We calculate net spin moment per atom and formation energy for 15 crystals of three elements with PBE, running VASP, and list the results below. Unlike the other columns, the mean atomic mass is read off the formula rather than computed.

| crystal | structure | net moment per atom (μB) | mean atomic mass (u) | formation energy (eV/atom) |
|---|---|---|---|---|
| La2Fe17B3 | R-3m | 1.58 | 57.3 | −0.008 |
| K2Fe5Sn3 | I4/mmm | 1.13 | 71.4 | 0.137 |
| PrAlSn | I4_1md | 0.82 | 95.5 | −0.541 |
| Lu4Mn13C4 | Cmmm | 0.81 | 69.6 | 0.011 |
| NaCr2S4 | P2/m | 0.72 | 36.5 | −0.791 |
| CdFeO2 | I4_122 | 0.71 | 50.1 | −0.917 |
| Nb3AlCo8 | R3m | 0.15 | 64.8 | −0.204 |
| CaCrP | I4_1md | 0.00 | 41.0 | −0.421 |
| Zr2Mn3Si | Ama2 | 0.00 | 62.6 | −0.438 |
| Hf2Ni2Sn | P4_2/mnm | 0.00 | 118.6 | −0.576 |
| BaNi9Si4 | I4/mcm | 0.00 | 55.6 | −0.456 |
| NiPtSi3 | Pnma | 0.00 | 67.6 | −0.381 |
| Y3FeIr5 | R-3 | 0.00 | 142.6 | −0.440 |
| TiMnCr | Amm2 | 0.00 | 51.6 | −0.182 |
| Zr2CoMo3 | P6_3/mmc | 0.00 | 88.2 | −0.142 |

Comparing the net spin moment per atom with the formation energy across the table reveals no clear pattern. The formation energy is highest for K2Fe5Sn3 (0.137 eV/atom) and lowest for CdFeO2 (−0.917 eV/atom).